Calculated lattice parameter a and band gap of crystals of space group Fm-3m that contain oxygen

The table covers 7 crystals of space group Fm-3m that contain oxygen. Their lattice parameter a and band gap were obtained from calculations with RPBE in SIESTA 5.4.2.

| crystal | a (Å) | band gap (eV) |
|---|---|---|
| K2NbSbO6 | 8.143 | 1.4 |
| Ba2TiSnO6 | 8.302 | 2.2 |
| Ba2HfTiO6 | 8.289 | 2.3 |
| Ba2ScNbO6 | 8.366 | 2.6 |
| Ba2YNbO6 | 8.587 | 2.9 |
| Ba2LaNbO6 | 8.828 | 2.9 |
| Ba2ZrHfO6 | 8.508 | 3.2 |

Ba2LaNbO6 has the largest lattice parameter a in the table (8.828 Å), and K2NbSbO6 has the smallest lattice parameter a (8.143 Å). Across the table, band gap and lattice parameter a largely rise together. Ba2ZrHfO6 has a larger band gap than Ba2LaNbO6, 3.2 eV against 2.9 eV, but a smaller lattice parameter a, 8.508 Å against 8.828 Å. This runs against the trend.

RPBE tends to underestimate band gaps relative to experiment.